# Computed shear modulus, density and minimum optical phonon frequency of crystals of space group C2/m

The following table holds the shear modulus, density and minimum optical phonon frequency of 10 crystals of space group C2/m. Each value was obtained from an EAM calculation in LAMMPS.

| crystal | shear modulus (GPa) | density (g/cm³) | min. optical phonon at Γ (cm⁻¹) |
|---|---|---|---|
| Ni8Pd3Pt | 58.71 | 11.14 | 71.64 |
| Co3NiCu2 | 66.79 | 8.88 | 127.86 |
| FeNi4 | 102.04 | 9.07 | 193.32 |
| Co3Cu | 62.05 | 8.83 | 126.10 |
| Fe6Co | 77.65 | 8.03 | 100.96 |
| AgAu6 | 29.79 | 18.12 | 57.90 |
| Ni2Au | 36.57 | 13.25 | 54.05 |
| Fe5Co2 | 73.85 | 8.19 | 145.74 |
| FeCo2Pd | 51.07 | 9.57 | 26.09 |
| Cu5Pt | 53.33 | 12.05 | 74.40 |

At 102.04 GPa, the shear modulus of FeNi4 is the highest in the table. At the other end stands AgAu6, with 29.79 GPa. The minimum optical phonon frequency and the shear modulus mostly rise together in this table. Co3NiCu2 and Fe6Co form an exception. The minimum optical phonon frequency of Co3NiCu2 (127.86 cm⁻¹) is higher than that of Fe6Co (100.96 cm⁻¹). Even so, the shear modulus of Co3NiCu2 (66.79 GPa) is lower than that of Fe6Co (77.65 GPa). The tendency also fails for AgAu6 and FeCo2Pd. The minimum optical phonon frequency is higher for AgAu6 (57.90 cm⁻¹) than for FeCo2Pd (26.09 cm⁻¹). The shear modulus, by contrast, is lower for AgAu6 (29.79 GPa) than for FeCo2Pd (51.07 GPa). The 4 crystals that contain iron have a mean shear modulus of 76.15 GPa. The others average 51.21 GPa.